### Computed lattice parameter a, formation energy and density across crystals of space group P6_3/mcm

This table summarizes lattice parameter a, formation energy and density of 12 crystals of space group P6_3/mcm, as computed at the SevenNet-l3i5 level with SevenNet 0.13.0.

| crystal | a (Å) | formation energy (eV/atom) | density (g/cm³) |
|---|---|---|---|
| Th5Bi3 | 9.4937 | -0.4368 | 11.83 |
| Th5Sn3 | 9.4311 | -0.4866 | 10.12 |
| Zr5AgSn3 | 8.7887 | -0.4919 | 7.70 |
| Zr5CuSn3 | 8.6815 | -0.5418 | 7.56 |
| Zr5AuSn3 | 8.7832 | -0.5790 | 8.40 |
| La5Si3 | 9.0641 | -0.5879 | 5.45 |
| Th5Sb3 | 9.3505 | -0.6857 | 10.60 |
| La5Sn3 | 9.5834 | -0.7112 | 6.29 |
| La5Ge3 | 9.0182 | -0.7163 | 6.15 |
| Zr5SiSn3 | 8.6963 | -0.7190 | 7.22 |
| Nb5P6 | 6.0915 | -0.7322 | 5.91 |
| La5Sb3 | 9.5633 | -1.0237 | 6.64 |

Across the set, density spans 5.45 g/cm³ (La5Si3) to 11.83 g/cm³ (Th5Bi3). Where the formation energy is higher, the density is usually higher too. For La5Si3 and Zr5SiSn3, the trend is reversed: -0.5879 eV/atom against -0.7190 eV/atom in formation energy, but 5.45 g/cm³ against 7.22 g/cm³ in density, so the density of La5Si3 is lower. The trend is also broken by Zr5AgSn3, whose formation energy (-0.4919 eV/atom) is higher than that of Th5Sb3 (-0.6857 eV/atom) but whose density (7.70 g/cm³) is lower than the 10.60 g/cm³ found for Th5Sb3. The series Zr5CuSn3 7.56 g/cm³, Zr5AgSn3 7.70 g/cm³, Zr5AuSn3 8.40 g/cm³ shows density growing with every step down the group. The 3 crystals that contain thorium have a mean density of 10.85 g/cm³, the others 6.81 g/cm³.